**Films that contain tin: computed mean nearest-neighbour distance and surface energy**

The table below lists the mean nearest-neighbour distance and surface energy of 7 films that contain tin, calculated with PET-OMat-S in UPET.

| crystal | crystal structure | film | mean nearest-neighbour distance (Å) | surface energy (J/m²) |
|---|---|---|---|---|
| Rb2SnO2(100) | P2_12_12_1 | 8.8 Å | 2.3444 | 0.2 |
| BeAg2SnSe4(100) | I-4 | 5.9 Å | 2.3868 | 0.4 |
| SiGe3SnPb2C(010) | Amm2 | 8.3 Å | 2.3901 | 0.6 |
| CoCuSn4(101) | P4/mmm | 7.2 Å | 2.6845 | 0.5 |
| LaCu2Sn2(100) | P4/nmm | 4.5 Å | 2.6989 | 0.9 |
| Sn5Te4Se(11-20) | R-3m | 4.4 Å | 2.9224 | 0.1 |
| SnPb3Te2Se2(100) | C2/m | 21.6 Å | 3.0434 | 0.3 |

No clear relation between surface energy and mean nearest-neighbour distance is seen in this table. Of the crystals listed, 3 contain selenium. Their mean surface energy is 0.3 J/m², against 0.6 J/m² for the remainder.